Calculated density and mean nearest-neighbour distance of crystals of space group Cmmm

The density and mean nearest-neighbour distance of 7 crystals of space group Cmmm were computed with rSCAN in VASP. The table collects the results. The column for mean atomic mass is derived from the formula alone.

```
crystal	density (g/cm³)	mean nearest-neighbour distance (Å)	mean atomic mass (u)
ScAlIn2N4	6.57	2.185	44.70
HfSnO4	8.18	2.066	60.20
HfSnS4	5.18	2.503	70.91
Cu3Ag	9.52	2.631	74.63
YNi2Rh3	9.35	2.550	85.84
YNiRh4	9.72	2.586	93.21
HfSnSe4	6.38	2.639	102.18
```

The mean atomic mass tends to be higher in crystals whose mean nearest-neighbour distance is larger. An exception is ScAlIn2N4. Its mean nearest-neighbour distance is larger than that of HfSnO4 (2.185 Å against 2.066 Å), but its mean atomic mass is lower: 44.70 u against 60.20 u. The mean nearest-neighbour distance of Cu3Ag (2.631 Å) is close to that of HfSnSe4 (2.639 Å). The mean atomic mass, however, is 74.63 u for Cu3Ag and 102.18 u for HfSnSe4. The largest mean nearest-neighbour distance in the table is that of HfSnSe4, 2.639 Å. The smallest is that of HfSnO4, 2.066 Å.